**Table of net spin moment per atom and density for crystals that contain oxygen**

For 15 crystals that contain oxygen, the net spin moment per atom and density were computed with PBEsol using Quantum ESPRESSO, and the results are collected in the following table. The calculations do not establish that every crystal listed can be made. Some of them are purely hypothetical.

```
crystal,net moment per atom (μB),density (g/cm³)
NbVSe2O2 (Cmmm),0.000,6.06
MgCoO2 (Pmn2_1),0.750,4.14
Cd2Co3O5 (I-4m2),0.885,6.25
NbCrO4 (I-4m2),0.492,4.89
VSnO4 (Pmn2_1),0.167,5.34
LiCr4AsO8 (I-4m2),0.000,4.77
AlFe3O6 (R3),0.500,5.11
FePbO3 (cubic perovskite),0.701,9.24
TiV2AgO6 (Cm),0.300,4.39
Li4NiRu3O8 (R-3m),0.374,5.99
Ta2MnO6 (P4_2/mnm),0.556,8.15
TiNbO4 (P2_1/c),0.022,5.12
LiMnRhO4 (Imma),0.429,5.35
Zr2FePbO6 (P4/mmm),0.400,6.53
NiWO4 (P2/c),0.333,8.19
```

Averaged over the 3 crystals that contain vanadium, the net spin moment per atom is 0.156 μB. For the remaining crystals the mean is 0.454 μB. No clear relation between net spin moment per atom and density is apparent in this table.